We calculated the electron affinity and band gap of 11 films that contain caesium with r2SCAN in VASP. The results are collected in the table.

```
crystal	crystal structure	film	electron affinity (eV)	band gap (eV)
CsClO4(001)	F-43m	8.1 Å	1.05	6.42
Cs3AlF6(110)	Fm-3m	6.5 Å	0.82	5.74
CsCl(110)	CsCl type	14.1 Å	0.52	5.16
CsCSN(100)	Pnma	8.2 Å	0.91	4.77
Cs2IBr(110)	P4/mmm	15.5 Å	0.97	4.36
CsI3(001)	Pnma	10.5 Å	4.00	2.17
CsAuO(100)	Cmcm	11.6 Å	1.29	1.60
Cs2O(11-20)	R-3m	10.3 Å	1.07	1.09
CsCrCl3(100)	C2/m	6.2 Å	2.69	0.84
CsAuBr3(100)	I4/mmm	3.8 Å	5.16	0.73
CsCrS2(11-20)	R-3m	7.3 Å	2.53	0.54
```

In general, the band gap is smaller where the electron affinity is larger. CsClO4(001) and CsCl(110) run against this tendency. The electron affinity is 1.05 eV for CsClO4(001) and 0.52 eV for CsCl(110), but the band gap of CsClO4(001), 6.42 eV, is larger than that of CsCl(110), 5.16 eV. In this set, CsCl(110) has the smallest electron affinity, 0.52 eV, and CsAuBr3(100) the largest, 5.16 eV. The electron affinity hardly distinguishes CsClO4(001) from Cs2O(11-20), at 1.05 eV and 1.07 eV. The band gap, at 6.42 eV and 1.09 eV, does.